Calculated maximum gap near the Fermi level and defect formation energy of point defects in crystals that contain aluminium

Calculations with LDA in VASP gave the maximum gap near the Fermi level and defect formation energy of 10 point defects in crystals that contain aluminium, which are collected in the table below.

| crystal | crystal structure | defect | max. gap near the Fermi level (eV) | defect formation energy (eV) |
|---|---|---|---|---|
| Sc2AlN3 | Cmcm | O interstitial, cell of 25 atoms | 0.28 | -2.0 |
| Al6As5P | P3m1 | P-on-As antisite (site 4 of 5), cell of 36 atoms | 1.27 | -0.3 |
| Al3Sb2As | Imm2 | Sb-on-As antisite, cell of 30 atoms | 0.97 | 0.6 |
| AlBAs2 | R3m | As-on-Al antisite, cell of 28 atoms | 0.25 | 2.1 |
| GaAlAs2 | P-4m2 | Al interstitial, cell of 33 atoms | 0.80 | 2.4 |
| GaAlN2 | P3m1 | H interstitial, cell of 37 atoms | 2.39 | 3.1 |
| Al2AsP | R3m | P vacancy, cell of 51 atoms | 0.89 | 4.1 |
| LiAlO2 | R-3m | O vacancy, cell of 27 atoms | 4.26 | 7.5 |
| AlIn3O6 | R3 | In vacancy (site 3 of 3), cell of 39 atoms | 1.97 | 8.9 |
| AlInO3 | R3c | Al vacancy, cell of 39 atoms | 2.63 | 13.2 |

Crystals with a higher defect formation energy tended to have a larger maximum gap near the Fermi level as well. Compared with the P-on-As antisite in Al6As5P, the Al interstitial in GaAlAs2 had a higher defect formation energy, 2.4 eV against -0.3 eV, and yet a smaller maximum gap near the Fermi level, 0.80 eV against 1.27 eV, contrary to the tendency. The highest defect formation energy in the table was that of the Al vacancy in AlInO3 (13.2 eV), and the lowest was that of the O interstitial in Sc2AlN3 (-2.0 eV). All defects were treated as neutral, and their energies referred to atoms exchanged with the pure elements.